Volume per atom and minimum direct gap of crystals that contain fluorine: calculated values

I calculated the volume per atom and minimum direct gap of 14 crystals that contain fluorine with PBEsol, using VASP, and the values are collected below.

| crystal | structure | volume per atom (Å³) | minimum direct gap (eV) |
|---|---|---|---|
| BaAuSF | P4/nmm | 19.970 | 0.51 |
| NaTlF2 | R-3m | 16.250 | 2.83 |
| KBe2BO3F2 | R-3c | 11.847 | 6.16 |
| Li2TiF6 | P4_2/mnm | 10.634 | 4.61 |
| K3InF6 | Fm-3m | 18.652 | 5.36 |
| Na2HF | P4/mmm | 12.934 | 4.80 |
| FeF3 | R-3c | 13.045 | 1.55 |
| TiZnF6 | R-3 | 13.442 | 4.25 |
| SrCaI2F2 | R-3m | 27.863 | 3.58 |
| NaLi2F3 | P2/m | 9.625 | 7.50 |
| Na2LiInF6 | Fm-3m | 13.022 | 4.97 |
| Li6MgF8 | Fm-3m | 9.022 | 8.44 |
| BaGeF6 | R-3m | 13.676 | 5.80 |
| BaHgCl2F2 | R-3m | 25.108 | 2.28 |

Broadly, the minimum direct gap falls as the volume per atom rises across the table, though not in every case. One exception is K3InF6: its volume per atom is larger than that of FeF3 (18.652 Å³ against 13.045 Å³), yet its minimum direct gap is larger (5.36 eV against 1.55 eV). Li6MgF8 has the largest minimum direct gap in the table (8.44 eV), and BaAuSF has the smallest minimum direct gap (0.51 eV). Averaged over the 4 crystals that contain lithium, the minimum direct gap is 6.38 eV, against 3.71 eV for the rest. Na2HF and FeF3 are almost equal in volume per atom, at 12.934 Å³ and 13.045 Å³. Their minimum direct gaps, 4.80 eV and 1.55 eV, are clearly apart.